The table lists the effective electron mass and band gap of 8 crystals that contain oxygen, calculated with r2SCAN in VASP. Crystal structures come from a prior relaxation with PBEsol. No calculation enters the mean atomic mass, which follows from the formula.

```
crystal     structure  mean atomic mass (u)  electron mass (mₑ)  band gap (eV)
WMoPb2O8          I-4                    69                1.15          3.022
YTaO4            P2_1                    56                1.43          3.576
BaCaZrHfO6       Pmmm                    54                0.50          3.976
BaSr2Sn3O9     P4/mmm                    54                0.22          1.955
Sr2TiPbO6        I4/m                    53                0.39          2.170
HfGeO4         I4_1md                    53                0.36          2.648
SiGeSn2O8        Cmmm                    39                0.25          2.156
Zn3AlGaO6         R3m                    35                0.26          1.857
```

Where the band gap is larger, the effective electron mass is mostly larger as well. BaCaZrHfO6 runs against this: its band gap is larger than that of WMoPb2O8 (3.976 eV against 3.022 eV), but its effective electron mass is smaller (0.50 mₑ against 1.15 mₑ). BaCaZrHfO6 has the largest band gap in the table (3.976 eV), and Zn3AlGaO6 has the smallest (1.857 eV). The calculations say nothing about whether all of these crystals can be made. Some have been described only on paper.